Crystals of space group Cmm2, calculated effective electron mass, effective hole mass and band gap

The table lists 10 crystals of space group Cmm2 with their effective electron mass, effective hole mass and band gap, calculated with PBE in CP2K. The mean atomic mass is not a calculated result. It follows from the formula.

| crystal | electron mass (mₑ) | hole mass (mₑ) | mean atomic mass (u) | band gap (eV) |
|---|---|---|---|---|
| Hf2SiSnO8 | 0.440 | 2.009 | 52.6 | 2.65 |
| Zr2HfSiO8 | 0.946 | 2.238 | 43.1 | 2.48 |
| HfSi2GeO8 | 0.381 | 1.753 | 36.3 | 2.26 |
| Hf2GeSnO8 | 0.393 | 1.884 | 56.4 | 2.19 |
| ZrSi2GeO8 | 0.396 | 1.846 | 29.0 | 2.02 |
| SrZrAg2Se4 | 0.344 | 0.536 | 88.8 | 1.01 |
| ZrAg2PbTe4 | 1.441 | 0.343 | 128.1 | 0.95 |
| Cu2Ag2SO | 0.601 | 0.395 | 65.1 | 0.60 |
| NbAu3Se2S2 | 0.218 | 0.488 | 113.2 | 0.43 |
| Al2In2SbP3 | 0.106 | 0.150 | 62.3 | 0.38 |

Crystals with a larger band gap mostly have a larger effective hole mass as well. ZrAg2PbTe4 and NbAu3Se2S2 run against this. ZrAg2PbTe4 has the larger band gap (0.95 eV against 0.43 eV), but its effective hole mass, 0.343 mₑ, is smaller than the 0.488 mₑ of NbAu3Se2S2.